Table of volume per atom and band gap for crystals that contain selenium

This table holds calculated volume per atom and band gap for 8 crystals that contain selenium. I ran the calculations in VASP at the LDA level. The mean atomic mass in the table is not a calculated result. It follows from the formula.

| crystal | volume per atom (Å³) | mean atomic mass (u) | band gap (eV) |
|---|---|---|---|
| Mg3H4Se5 (P-3m1) | 17.4 | 39.3 | 2.303 |
| W4SeS7 (R3m) | 17.5 | 86.6 | 0.880 |
| Zn5HgSe6 (P3m1) | 22.7 | 83.4 | 0.251 |
| Ge3Te2Se (P-3m1) | 23.8 | 92.0 | 0.158 |
| Ge2Sb2Se5 (Cm) | 24.6 | 87.1 | 0.000 |
| GeSb2Se4 (I-4m2) | 24.9 | 90.3 | 0.000 |
| CdSe (rock salt) | 21.7 | 95.7 | 0.000 |
| Mg4Sb2Se (P4/mmm) | 25.8 | 60.0 | 0.000 |

With a volume per atom of 17.4 Å³ for Mg3H4Se5 and 17.5 Å³ for W4SeS7, the two are close in volume per atom. Their band gap, however, is 2.303 eV and 0.880 eV. I find that a larger volume per atom usually goes with a smaller band gap here. I note Ge3Te2Se and CdSe as one departure from the rule. The volume per atom of Ge3Te2Se (23.8 Å³) is larger than that of CdSe (21.7 Å³), and still its band gap, 0.158 eV, is larger than 0.000 eV. I split the table into the 3 crystals that contain antimony and the others. The mean band gap is 0.000 eV for the first group and 0.718 eV for the second.